The table below gives the mean nearest-neighbour distance and formation energy of 11 crystals that contain indium, calculated with HSE06 in VASP. Mean atomic masses are derived from the formulas and are not outputs of the calculations.

| crystal | mean nearest-neighbour distance (Å) | formation energy (eV/atom) | mean atomic mass (u) |
|---|---|---|---|
| MgIn2SnAs4 (Aem2) | 2.61 | -0.379 | 84.04 |
| GaInCu2S4 (I-42m) | 2.33 | -0.669 | 54.98 |
| NaInCd2Se4 (I-42m) | 2.64 | -0.845 | 84.81 |
| VInO4 (P2/c) | 1.82 | -2.069 | 38.29 |
| In7As3P4 (R3m) | 2.58 | -0.339 | 82.31 |
| InCdAgSe3 (Cm) | 2.60 | -0.605 | 95.34 |
| ZnIn2Se2S2 (Cmm2) | 2.43 | -0.736 | 73.87 |
| InCd2AgSe4 (I-42m) | 2.63 | -0.657 | 95.42 |
| InCd2AuSe4 (I-42m) | 2.62 | -0.574 | 106.56 |
| MgIn2SnAs4 (P1) | 2.61 | -0.382 | 84.04 |
| InAuTe2 (I-42d) | 2.76 | -0.334 | 141.75 |

In most cases, a crystal whose mean atomic mass is higher also has a larger mean nearest-neighbour distance. The trend does not hold for InCd2AuSe4 and NaInCd2Se4. Although InCd2AuSe4 has a higher mean atomic mass (106.56 u versus 84.81 u), its mean nearest-neighbour distance is smaller, at 2.62 Å compared with 2.64 Å. Among these crystals, InAuTe2 has the largest mean nearest-neighbour distance (2.76 Å) and VInO4 the smallest (1.82 Å).